**Densities of states near the Fermi level across a set of crystals that contain carbon**

For 10 crystals that contain carbon, the table gives the densities of states near the Fermi level obtained from PBEsol calculations in SIESTA. All calculations start from structures previously relaxed with PBE. From the formula alone follows the mean atomic mass, which is therefore not a calculated quantity.

```
crystal    structure  DOS within 0.2 eV of the Fermi level (states/eV per atom)  mean atomic mass (u)
Si5C            P3m1                                                       0.11                  25.4
Si9C             R3m                                                       0.06                  26.5
Ti2C            R-3m                                                       0.63                  35.9
MoSiC2           R3m                                                       0.39                  37.0
Nb2AlC      P6_3/mmc                                                       0.41                  56.2
Zr4AlCdC2      P-6m2                                                       0.58                  66.0
ScNbInC       P6_3mc                                                       0.35                  66.2
ZrTaC2        P4/mmm                                                       0.29                  74.0
Hf2VCN2         P3m1                                                       0.39                  74.7
Hf5C2N3         R-3m                                                       0.22                  95.8
```

Across this set, the mean atomic mass does not follow the density of states near the Fermi level in any clear way. On average, the density of states near the Fermi level is 0.19 states/eV per atom for the 3 crystals that contain silicon and 0.41 states/eV per atom for the rest. Among these crystals, Ti2C has the highest density of states near the Fermi level, at 0.63 states/eV per atom, while Si9C has the lowest, at 0.06 states/eV per atom.